The table below covers 15 sheets that contain chlorine and gives the layer spacing and mean nearest-neighbour distance of each. PBE+D3(BJ) calculations in the unnamed plane-wave code supply every value.

\begin{tabular}{lrrr}
\hline
crystal & form & layer spacing (Å) & mean nearest-neighbour distance (Å) \\
\hline
LuTlAsCl & 4 layers & 8.1171 & 2.818 \\
YZrCl2 & 2 layers & 9.1071 & 2.690 \\
LiBiBr2Cl2 & 5 layers & 4.9590 & 2.676 \\
LuYCl6 & 4 layers & 5.9703 & 2.601 \\
TaAsCl & 3 layers & 6.9540 & 2.584 \\
MgCdCl4 & 3 layers & 5.8712 & 2.543 \\
MgCl2 & 4 layers & 5.8528 & 2.505 \\
Re3Se4Cl & 2 layers & 8.0491 & 2.480 \\
TiCl3 & 3 layers & 5.8864 & 2.412 \\
NiCl2 & 3 layers & 5.7400 & 2.386 \\
AlCl3 & 4 layers & 5.8730 & 2.331 \\
CuCl2 & 2 layers & 5.7533 & 2.283 \\
Ti4BrN4Cl3 & 2 layers & 7.9289 & 2.160 \\
VClO & 2 layers & 7.8250 & 2.080 \\
Zn2NCl & 3 layers & 6.4747 & 2.051 \\
\hline
\end{tabular}

Across these crystals, the mean nearest-neighbour distance and the layer spacing do not relate in any obvious pattern. The table's largest mean nearest-neighbour distance belongs to LuTlAsCl (2.818 Å), its smallest to Zn2NCl (2.051 Å).